### Formation energy and volume per atom for crystals that contain lanthanum

For 17 crystals that contain lanthanum we ran r2SCAN calculations in VASP. The table shows the resulting formation energy and volume per atom. The mean atomic mass does not come out of the calculations but follows from the chemical formula.

```
crystal             structure  mean atomic mass (u)  formation energy (eV/atom)  volume per atom (Å³)
NaLaSn2O6               I-42m                  49.5                     -2.3684                12.888
LaCl3                   Fm-3m                  61.3                     -2.4211                22.438
LaBi3              Cu3Au type                 191.5                     -0.6129                31.392
LaZnPO                   R-3m                  62.8                     -2.1187                18.451
La2YScO6                 P3m1                  50.8                     -3.6950                14.304
LaO2                   I4/mmm                  57.0                     -2.6730                13.603
LaPbBi2                P4/mmm                 191.0                     -0.6075                31.331
La3TaO7                  Cmcm                  64.5                     -3.7066                14.986
LaTiFePbO6              F-43m                  54.6                     -2.6530                12.156
LaO                 rock salt                  77.5                     -3.1212                17.004
La2O3                    Ia-3                  65.2                     -3.7574                18.354
NaLaSn2O6              P4/mmm                  49.5                     -2.3572                13.223
LaTa2AlO8                  C2                  54.6                     -3.2276                13.053
La2HfTe2N2              P-6m2                 105.6                     -1.2094                23.289
La4As3N                 Pm-3m                  99.3                     -1.5357                27.347
LaNbO3       cubic perovskite                  56.0                     -3.0270                13.284
LaLu5Al2O12                Cm                  63.0                     -3.7246                12.885
```

If you compare pairs of crystals, the one with the higher mean atomic mass mostly also has the larger volume per atom. The tendency does not hold for LaLu5Al2O12 and La2YScO6. The mean atomic mass of LaLu5Al2O12 is 63.0 u and that of La2YScO6 is 50.8 u, but the volume per atom of LaLu5Al2O12 (12.885 Å³) is smaller than that of La2YScO6 (14.304 Å³). Among these crystals, LaBi3 has the largest volume per atom (31.392 Å³) and LaTiFePbO6 the smallest (12.156 Å³). Keep in mind that not every crystal listed here has necessarily been made. Some are known only from calculations, and these calculations cannot show whether they can be made.